**Calculated values of mean nearest-neighbour distance and effective hole mass for single layers**

We calculated the mean nearest-neighbour distance and effective hole mass of 8 single layers with PBE, running GPAW 26.7.0, and the values are set out in the table below.

<table>
<tr><th>crystal</th><th>mean nearest-neighbour distance (Å)</th><th>hole mass (mₑ)</th></tr>
<tr><td>CrSnTe3</td><td>2.778</td><td>0.2</td></tr>
<tr><td>Sc2TeSe2</td><td>2.749</td><td>0.3</td></tr>
<tr><td>WTeSe</td><td>2.617</td><td>0.5</td></tr>
<tr><td>Pb4S3O</td><td>2.607</td><td>0.3</td></tr>
<tr><td>YInSe2Cl2</td><td>2.591</td><td>0.9</td></tr>
<tr><td>Ge5Pb3Se5S3</td><td>2.580</td><td>0.3</td></tr>
<tr><td>WMoTeSe3</td><td>2.572</td><td>0.6</td></tr>
<tr><td>CrBr3</td><td>2.520</td><td>3.5</td></tr>
</table>

The values of the mean nearest-neighbour distance spanned the range between CrBr3, with 2.520 Å, and CrSnTe3, with 2.778 Å. Crystals with a larger effective hole mass tended to have a smaller mean nearest-neighbour distance. This did not hold for WTeSe and Ge5Pb3Se5S3. The effective hole mass of WTeSe was larger (0.5 mₑ against 0.3 mₑ), while its mean nearest-neighbour distance was larger (2.617 Å against 2.580 Å).